### Densities of states near the Fermi level of crystals of space group Pmn2_1

The table lists the densities of states near the Fermi level of 9 crystals of space group Pmn2_1, calculated with optB86b-vdW in VASP. All structures used here had previously been relaxed with r2SCAN. The mean atomic mass depends only on the formula and is therefore not a calculated result.

| crystal | DOS within 0.2 eV of the Fermi level (states/eV per atom) | mean atomic mass (u) |
|---|---|---|
| PtIrSiGe | 0.145 | 122 |
| ZrNiSi2 | 0.298 | 52 |
| CoPtSiGe | 0.225 | 89 |
| NiPdGe2 | 0.289 | 78 |
| TiNiSi2 | 0.381 | 41 |
| HfNiSi2 | 0.279 | 73 |
| PdPtSiGe | 0.262 | 101 |
| CoNiSi2 | 0.331 | 43 |
| NiPdSi2 | 0.300 | 55 |

The mean atomic mass and the density of states near the Fermi level tend to change in opposite directions: crystals with a higher mean atomic mass mostly have a lower density of states near the Fermi level. One exception is NiPdGe2. Its mean atomic mass is higher than that of HfNiSi2 (78 u against 73 u), but its density of states near the Fermi level, 0.289 states/eV per atom, is higher than that of HfNiSi2, 0.279 states/eV per atom. Separating the 6 crystals that contain nickel from the others gives mean densities of states near the Fermi level of 0.313 states/eV per atom and 0.211 states/eV per atom, respectively. Not all of these crystals are necessarily possible to make, and this is not shown by calculations of this kind. Some exist only on paper.